## Worked example: bulk modulus, elastic constant C33, elastic constant C13 and minimum optical phonon frequency of crystals that contain iron

Here 19 crystals that contain iron are set out with their bulk modulus, elastic constant C33, elastic constant C13 and minimum optical phonon frequency. None of these figures is measured: each was computed with MACE-MPA-0 in MACE 0.3.16.

<table>
<tr><th>crystal</th><th>bulk modulus (GPa)</th><th>C33 (GPa)</th><th>C13 (GPa)</th><th>min. optical phonon at Γ (cm⁻¹)</th></tr>
<tr><td>FeAu4 (R-3m)</td><td>128.41</td><td>174.44</td><td>109</td><td>28.9</td></tr>
<tr><td>La2AlFeO6 (R-3)</td><td>164.34</td><td>293.66</td><td>94</td><td>33.4</td></tr>
<tr><td>Fe7CoNi5Pd (P4mm)</td><td>164.91</td><td>245.37</td><td>135</td><td>43.8</td></tr>
<tr><td>Fe7Co3NiPd3 (P4mm)</td><td>171.15</td><td>207.35</td><td>163</td><td>49.2</td></tr>
<tr><td>Fe8Co7Ni (P4/mmm)</td><td>203.39</td><td>276.53</td><td>163</td><td>59.0</td></tr>
<tr><td>Cr3Fe3Ge2 (P-6m2)</td><td>146.87</td><td>240.87</td><td>85</td><td>62.0</td></tr>
<tr><td>FeNi4Ir2Ge (P4/mmm)</td><td>220.72</td><td>330.69</td><td>168</td><td>71.3</td></tr>
<tr><td>Fe2Mo2N (P4/mmm)</td><td>205.16</td><td>414.14</td><td>110</td><td>73.2</td></tr>
<tr><td>LaFePtGe2 (I-4m2)</td><td>86.70</td><td>129.60</td><td>69</td><td>76.6</td></tr>
<tr><td>Nb3Ga2Fe3C2 (P-4m2)</td><td>191.55</td><td>326.04</td><td>131</td><td>78.9</td></tr>
<tr><td>FeNi3Pd2 (P4mm)</td><td>180.69</td><td>216.75</td><td>158</td><td>88.9</td></tr>
<tr><td>Zn2Fe6BN (P4/mmm)</td><td>194.24</td><td>320.58</td><td>129</td><td>89.7</td></tr>
<tr><td>Fe3Ni3Pt2 (P4mm)</td><td>197.04</td><td>292.17</td><td>160</td><td>90.0</td></tr>
<tr><td>MnFe5Co4 (P4/mmm)</td><td>179.29</td><td>247.85</td><td>142</td><td>90.8</td></tr>
<tr><td>Fe2Ni3 (I4/mmm)</td><td>185.15</td><td>286.37</td><td>147</td><td>109.8</td></tr>
<tr><td>FeCo2Pt (P4/mmm)</td><td>201.88</td><td>304.13</td><td>161</td><td>117.6</td></tr>
<tr><td>Li2Fe2AsP (P4mm)</td><td>69.81</td><td>108.63</td><td>41</td><td>138.4</td></tr>
<tr><td>FeNi2Pd (I4/mmm)</td><td>184.84</td><td>268.60</td><td>155</td><td>160.1</td></tr>
<tr><td>FeNiC2O6 (R-3)</td><td>113.96</td><td>144.92</td><td>66</td><td>165.9</td></tr>
</table>

At one end of the range of bulk moduli stands FeNi4Ir2Ge, with 220.72 GPa. At the other end is Li2Fe2AsP, with 69.81 GPa. Crystals with a higher elastic constant C33 tend, on the whole, to have a higher bulk modulus as well. Compare La2AlFeO6 with FeNi3Pd2. The elastic constant C33 of La2AlFeO6 is higher (293.66 GPa against 216.75 GPa), while its bulk modulus is lower (164.34 GPa against 180.69 GPa). It should be borne in mind that such calculations cannot tell us whether every one of these crystals can be made. Some exist only on paper.